Below are the band gaps of 10 crystals that contain scandium. These were computed, not measured. We used rSCAN as run in GPAW. We did not relax the structures here. That had been done earlier with PBEsol. We did not calculate the mean atomic mass. We read it off the chemical formula.

| crystal | mean atomic mass (u) | band gap (eV) |
|---|---|---|
| ScInN2 (Pmmn) | 46.95 | 2.211 |
| ScGa3O6 (Cm) | 35.01 | 3.417 |
| ScNbO4 (P-4m2) | 33.64 | 2.263 |
| LaScAlBiO6 (I-4) | 51.58 | 2.775 |
| LaScTiBiO6 (Pm) | 53.67 | 0.000 |
| ScAl2BiO6 (R3) | 40.39 | 3.385 |
| ScNbSi2 (Amm2) | 48.51 | 0.000 |
| LaYScAlO6 (I-4) | 39.57 | 4.049 |
| ScAl2InO6 (R3) | 30.97 | 4.449 |
| ScPt3 (Cu3Au type) | 157.55 | 0.000 |

The mean band gap was 3.664 eV for the 4 crystals that contain aluminium. It was 1.315 eV for all other crystals. A higher mean atomic mass generally went with a smaller band gap. This was a tendency, not a strict rule. LaScAlBiO6 went against this. Its mean atomic mass was higher than that of ScInN2 (51.58 u against 46.95 u). Yet its band gap was larger: 2.775 eV against 2.211 eV.